# Distance to the site's neighbours, change in volume per atom and maximum gap near the Fermi level for sodium-doped crystals that contain sulfur

For 7 sodium-doped crystals that contain sulfur, I calculated the distance to the site's neighbours, change in volume per atom and maximum gap near the Fermi level with PBEsol, using the unnamed code. The values are collected below.

| crystal | crystal structure | defect | mean distance to neighbours (Å) | change in volume (%) | max. gap near the Fermi level (eV) |
|---|---|---|---|---|---|
| Li2S | antifluorite | Na-doped, cell of 48 atoms | 2.594 | 1.791 | 3.23 |
| ZnS | wurtzite | Na-doped, cell of 36 atoms | 2.564 | 1.664 | 2.12 |
| Mg2AlAgS4 | I-42m | Na-doped, cell of 40 atoms | 2.642 | 1.043 | 2.24 |
| CdS | zinc blende | Na-doped, cell of 32 atoms | 2.649 | 0.563 | 1.16 |
| CdSbS2Br | C2/m | Na-doped, cell of 30 atoms | 2.816 | −0.059 | 1.60 |
| Ag3SO4F | P-43m | Na-doped, cell of 36 atoms | 2.392 | −0.457 | 0.70 |
| SnPb5Te4S2 | Pm | Na-doped, cell of 24 atoms | 3.088 | −1.345 | 0.21 |

Na-doped SnPb5Te4S2 shows the smallest maximum gap near the Fermi level (0.21 eV), and Na-doped Li2S the largest (3.23 eV). The maximum gap near the Fermi level and the change in volume per atom broadly rise together. Crystals with a larger maximum gap near the Fermi level mostly also have a larger change in volume per atom. One departure from the trend: Na-doped Mg2AlAgS4 has a larger maximum gap near the Fermi level than Na-doped ZnS (2.24 eV versus 2.12 eV), while its change in volume per atom is smaller (1.043 % versus 1.664 %).